### Band gap, ionisation energy and electron affinity of films that contain aluminium

The band gap, ionisation energy and electron affinity shown here were obtained from MS2 calculations in VASP for 13 films that contain aluminium. The crystal structures used here had been relaxed beforehand with PBE.

| crystal | crystal structure | film | band gap (eV) | ionisation energy (eV) | electron affinity (eV) |
|---|---|---|---|---|---|
| AlBiO3(11-20) | R3c | 10.8 Å | 2.417 | 5.82 | 3.40 |
| Al2GaAs3(010) | – | 12 Å, As at the surface | 1.316 | 5.40 | 4.08 |
| Al2B5N7(110) | – | 9 Å, Al at the surface | 0.428 | 2.94 | 2.52 |
| AlN(10-10) | wurtzite | 10.9 Å | 2.840 | 5.71 | 2.87 |
| Al5As4P(11-20) | R3m | 4.0 Å | 2.356 | 6.00 | 3.64 |
| Al2O3(100) | C2/m | 17.4 Å | 4.628 | 7.00 | 2.37 |
| Al2GaAs2P(010) | – | 12 Å, P at the surface | 1.328 | 5.47 | 4.15 |
| Sc2AlN3(10-10) | P-3m1 | 13.4 Å | 1.018 | 3.96 | 2.94 |
| AlGa2As3(11-20) | P3m1 | 8.1 Å | 1.295 | 5.33 | 4.03 |
| Al2GaSbAs2(010) | – | 12 Å, Sb at the surface | 0.800 | 4.83 | 4.03 |
| AlSb(110) | zinc blende | 11.0 Å | 0.821 | 5.12 | 4.30 |
| ScAlO3(001) | Pnma | 9.9 Å | 3.834 | 6.47 | 2.63 |
| AlGaIn2As4(010) | Cm | 10.5 Å | 1.055 | 5.20 | 4.14 |

- Al2O3(100) came out with the largest band gap, 4.628 eV, and Al2B5N7(110) with the smallest band gap, 0.428 eV.
- I found that a higher ionisation energy usually went together with a larger band gap.
- Al5As4P(11-20) and AlN(10-10) went against this. With 6.00 eV, Al5As4P(11-20) had a higher ionisation energy than AlN(10-10), which had 5.71 eV. Even so, the band gap of Al5As4P(11-20), 2.356 eV, was smaller than that of AlN(10-10), 2.840 eV.
- Splitting the table into the 3 crystals that contain oxygen and the rest gave a mean band gap of 3.626 eV for the first group and 1.326 eV for the second.